Calculations with PBE, performed in SIESTA 5.4.2, provide the density and mean nearest-neighbour distance of the 8 crystals of four elements gathered in the following table. The mean atomic mass is not a result of the calculations but follows directly from the chemical formula.

```
crystal    structure  density (g/cm³)  mean atomic mass (u)  mean nearest-neighbour distance (Å)
HfTi2VSi4       Pmmm             6.03                  54.7                               2.5946
NbVWSi6           P2             6.64                  55.1                               2.5246
TiRu2BiO6         R3             7.61                  55.5                               2.0328
Ba2HfTiO6     P4/mmm             7.08                  59.7                               2.1943
ScVPb2O6      P4/mmm             7.76                  60.6                               2.1076
Ta2NbWO8        P2/m             8.98                  63.9                               2.0205
BaRu2PbO6   P4_2/mcm             8.19                  64.3                               2.1526
YAl2BSb4        P3m1             4.45                  80.1                               2.5987
```

On the whole, the mean nearest-neighbour distance is smaller where the density is higher, although the trend is not strict. An example of an exception is provided by BaRu2PbO6 and TiRu2BiO6. The density is higher for BaRu2PbO6 (8.19 g/cm³) than for TiRu2BiO6 (7.61 g/cm³), but the mean nearest-neighbour distance is larger for BaRu2PbO6, at 2.1526 Å against 2.0328 Å. At one end of the range stands Ta2NbWO8, with a density of 8.98 g/cm³, and at the other YAl2BSb4, with 4.45 g/cm³. If we separate the 5 crystals that contain oxygen from the rest, their mean density is 7.92 g/cm³, against 5.71 g/cm³ for the others.